We calculated the surface energy and mean nearest-neighbour distance of 7 films with (110) faces with Stillinger-Weber, using LAMMPS 22 Jul 2025, and collect the results here.

```json
[
  {"crystal": "GaN(110)", "crystal structure": "zinc blende", "film": "9.5 Å", "surface energy (J/m²)": 2.416, "mean nearest-neighbour distance (Å)": 1.95},
  {"crystal": "ZnS(110)", "crystal structure": "zinc blende", "film": "17.0 Å", "surface energy (J/m²)": 1.192, "mean nearest-neighbour distance (Å)": 2.34},
  {"crystal": "ZnSe(110)", "crystal structure": "zinc blende", "film": "17.9 Å", "surface energy (J/m²)": 0.950, "mean nearest-neighbour distance (Å)": 2.45},
  {"crystal": "CdS(110)", "crystal structure": "zinc blende", "film": "14.4 Å", "surface energy (J/m²)": 0.919, "mean nearest-neighbour distance (Å)": 2.53},
  {"crystal": "HgS(110)", "crystal structure": "zinc blende", "film": "6.3 Å", "surface energy (J/m²)": 0.662, "mean nearest-neighbour distance (Å)": 2.54},
  {"crystal": "HgTe(110)", "crystal structure": "zinc blende", "film": "11.6 Å", "surface energy (J/m²)": 0.422, "mean nearest-neighbour distance (Å)": 2.80},
  {"crystal": "CdTe(110)", "crystal structure": "zinc blende", "film": "6.8 Å", "surface energy (J/m²)": 0.551, "mean nearest-neighbour distance (Å)": 2.82}
]
```

Of all the crystals listed, GaN(110) has the highest surface energy (2.416 J/m²) and HgTe(110) the lowest (0.422 J/m²). On the whole, a higher surface energy goes with a smaller mean nearest-neighbour distance, but not in every case. Compare CdTe(110) and HgTe(110). The surface energy is higher for CdTe(110) (0.551 J/m² against 0.422 J/m²), but the mean nearest-neighbour distance of CdTe(110) is larger (2.82 Å against 2.80 Å), contrary to the trend.